### Calculated Fermi velocities of crystals of two elements

Using FLEUR MaX-R8.1 at the PBE level, we obtained the Fermi velocities of 12 crystals of two elements, as listed below. Structural relaxation had been carried out beforehand with r2SCAN. Mean atomic masses were taken from the formulas and are not results of the calculations.

```
crystal     structure  mean Fermi velocity (×10⁵ m/s)  mean atomic mass (u)
ZnAg        CsCl type                           14.57                    87
SiSn        CsCl type                           13.78                    73
Si2Sn    antifluorite                           10.61                    58
NbC2           P6/mmm                            8.10                    39
BaAu2          P6/mmm                            6.95                   177
PdTe2       CdI2 type                            6.38                   121
WMo         CsCl type                            6.27                   140
AgMo             Cmme                            5.60                   102
LiAl            Fd-3m                            5.51                    17
TiMo3            R-3m                            5.31                    84
AlIr        CsCl type                            4.56                   110
TiS           WC type                            2.35                    40
```

Within this set, the mean atomic mass shows no evident dependence on the Fermi velocity. At 14.57 ×10⁵ m/s, the Fermi velocity of ZnAg is the highest in the table. That of TiS, 2.35 ×10⁵ m/s, is the lowest.